Minimum direct gaps of crystals of two elements

We calculated the minimum direct gaps of 11 crystals of two elements. The method was HSE03. The program was VASP. The results are collected in the table below. Keep in mind how the structures were prepared. They were relaxed earlier with r2SCAN+D3(BJ). Note the mean atomic mass in the table. It depends only on the formula and is not a calculation result.

| crystal | structure | mean atomic mass (u) | minimum direct gap (eV) |
|---|---|---|---|
| Tl2O | R-3m | 142 | 1.1 |
| HgI | I4/mmm | 164 | 2.5 |
| ZnSe | P4/nmm | 72 | 2.5 |
| CuI | P3m1 | 95 | 2.7 |
| PtO2 | CdI2 type | 76 | 3.3 |
| BeS | NiAs type | 21 | 4.3 |
| MgI2 | CdI2 type | 93 | 4.5 |
| BeS | P-3m1 | 21 | 5.5 |
| BeS | wurtzite | 21 | 6.0 |
| BeS | zinc blende | 21 | 6.6 |
| BeCl2 | Ibam | 27 | 7.9 |

The minimum direct gap is largest for BeCl2. Its value is 7.9 eV. The minimum direct gap is smallest for Tl2O. Its value is 1.1 eV. The mean atomic mass and the minimum direct gap tend to move in opposite directions. Where the mean atomic mass is higher, the minimum direct gap is usually smaller. A few crystals may not follow this. Be careful with this trend. For BeCl2, the mean atomic mass is 27 u and the minimum direct gap is 7.9 eV. For BeS (NiAs type), the mean atomic mass is 21 u and the minimum direct gap is 4.3 eV. Here the higher mean atomic mass comes with a minimum direct gap that is larger. Let us compare averages. The 5 crystals that contain beryllium have a mean minimum direct gap of 6.1 eV. The rest have a mean minimum direct gap of 2.8 eV.